Computed values of distance to the site's neighbours, substitution energy and change in volume per atom for zinc-doped crystals

For 8 zinc-doped crystals, the distance to the site's neighbours, substitution energy and change in volume per atom were calculated with PBE, using Quantum ESPRESSO, and are given below.

\begin{tabular}{lrrrrr}
\hline
crystal & crystal structure & defect & mean distance to neighbours (Å) & substitution energy (eV) & change in volume (\%) \\
\hline
In & bcc & Zn-doped, cell of 32 atoms & 3.107 & 0.175 & -1.26 \\
Ag & fcc & Zn-doped, cell of 27 atoms & 2.903 & -0.265 & -0.67 \\
Pd & fcc & Zn-doped, cell of 27 atoms & 2.762 & -1.533 & -0.35 \\
Al4RuMo & Cmmm & Zn-doped, cell of 36 atoms & 2.873 & 0.901 & -0.06 \\
AlRh & CsCl type & Zn-doped, cell of 32 atoms & 2.626 & 0.825 & 0.01 \\
GaAgSe2 & I-42d & Zn-doped, cell of 32 atoms & 2.552 & 0.059 & 0.34 \\
AlGaIn2N4 & I-4 & Zn-doped, cell of 32 atoms & 2.048 & 2.396 & 0.43 \\
GaAlN2 & Pmc2\_1 & Zn-doped, cell of 32 atoms & 2.026 & 4.423 & 1.03 \\
\hline
\end{tabular}

In most cases, a larger distance to the site's neighbours went with a smaller change in volume per atom. The tendency did not hold for Zn-doped Al4RuMo and Zn-doped Pd. Zn-doped Al4RuMo had a distance to the site's neighbours of 2.873 Å and a change in volume per atom of -0.06 %, while Zn-doped Pd had 2.762 Å and -0.35 %, so the larger distance to the site's neighbours came with the larger change in volume per atom. No crystal in the table had a change in volume per atom above that of Zn-doped GaAlN2, which was 1.03 %, or below that of Zn-doped In, which was -1.26 %. The 3 crystals that contain gallium had a mean change in volume per atom of 0.60 %, the others one of -0.47 %. All defects were taken as neutral, with energies referred to atoms exchanged with the pure elements.